The table lists the mean nearest-neighbour distance and longitudinal speed of sound of 10 crystals of space group Pmmm. All values were calculated with PBEsol in the unnamed plane-wave code.

```
crystal,mean nearest-neighbour distance (Å),longitudinal speed of sound (km/s)
MnGaNiRh,2.54,5.6
CoNiMo2,2.60,6.6
VPdPt,2.67,5.4
Ti3MoN4,2.09,9.0
RhIrWMo,2.73,5.9
Sc3AlN4,2.16,10.1
Ti2ZnSn,2.76,5.4
Sr2MnAlO5F,2.03,7.7
Ni5Cu4Pd3Sn4,2.65,4.8
ZrTa3C4,2.23,7.0
```

The mean nearest-neighbour distance spans from 2.03 Å for Sr2MnAlO5F to 2.76 Å for Ti2ZnSn. In most cases, where the longitudinal speed of sound is higher, the mean nearest-neighbour distance is smaller. Not all pairs follow the trend. RhIrWMo has a higher longitudinal speed of sound than Ni5Cu4Pd3Sn4 (5.9 km/s vs. 4.8 km/s). Its mean nearest-neighbour distance is larger, though: 2.73 Å vs. 2.65 Å.